Calculated mean nearest-neighbour distances of crystals of four elements

The table lists the mean nearest-neighbour distances of 9 crystals of four elements, calculated with PET-OMat-S in UPET 0.3.1. Mean atomic masses are taken from the chemical formula, not calculated.

```
crystal             mean atomic mass (u)  mean nearest-neighbour distance (Å)
GeAs2Te2S2 (Imm2)                  77.40                                 2.46
TiTaWC3 (I4mm)                     74.78                                 2.14
Al4NiCuW2 (P4/mmm)                 74.73                                 2.66
Ti2TaCo3Ge3 (Amm2)                 74.60                                 2.47
ScRh6C2S2 (Pm)                     68.23                                 2.11
Al2GaIn2N5 (C2)                    42.34                                 1.97
Al3GaAsP3 (Cm)                     39.81                                 2.39
ZrSi5SnC5 (P3)                     34.20                                 2.00
ScAlGa2N4 (P3m1)                   33.43                                 1.96
```

The mean atomic mass follows the mean nearest-neighbour distance in most cases: a larger mean nearest-neighbour distance, a higher mean atomic mass. Al4NiCuW2 has a larger mean nearest-neighbour distance than GeAs2Te2S2, 2.66 Å against 2.46 Å, but a lower mean atomic mass, 74.73 u against 77.40 u. This runs against the trend. The largest mean nearest-neighbour distance belongs to Al4NiCuW2 and the smallest mean nearest-neighbour distance to ScAlGa2N4.